# Crystals that contain oxygen, with calculated bulk modulus, Poisson's ratio and elastic constant C13

The table lists 16 crystals that contain oxygen with their bulk modulus, Poisson's ratio and elastic constant C13. All values were calculated with PBE in the unnamed code.

```
crystal           bulk modulus (GPa)  Poisson's ratio  C13 (GPa)
SnO2 (P3_221)                   15.6           0.3122      10.29
SrWO4 (I4_1/amd)                59.3           0.3344      35.95
Sr3LiNbO6 (R-3c)                91.2           0.2803      42.83
LiNbO3 (R3c)                   103.0           0.2728      58.72
InAgO2 (R-3m)                  108.5           0.3692      73.69
YGaIn2O6 (R3)                  146.9           0.3259      90.35
MnO (R-3m)                     147.1           0.3633     101.83
Y2ScAlO6 (R3)                  158.3           0.3050     101.34
Be3CdO4 (I-42m)                167.0           0.2950     132.26
HfTiAlCuO6 (R3)                170.1           0.3352      91.83
LuAlGa2O6 (R3)                 172.2           0.3048      92.18
LuSc2AlO6 (R3)                 176.8           0.3004     108.61
FeO (R-3m)                     177.7           0.3648     158.24
GaBO3 (R-3c)                   183.8           0.2726      93.57
AlGaO3 (R32)                   215.3           0.2801     112.79
VO2 (rutile)                   226.3           0.2789     146.06
```

The highest bulk modulus in the table belongs to VO2, at 226.3 GPa. The lowest belongs to SnO2, at 15.6 GPa. The elastic constant C13 and the bulk modulus tend to rise together. Where the elastic constant C13 is higher, the bulk modulus is mostly higher too. Be3CdO4 and GaBO3 form an exception. The elastic constant C13 of Be3CdO4 is 132.26 GPa, against 93.57 GPa for GaBO3. The bulk modulus of Be3CdO4 is 167.0 GPa, which is lower than the 183.8 GPa of GaBO3.

The calculations cover crystals that may never have been made. Some of them exist only on paper.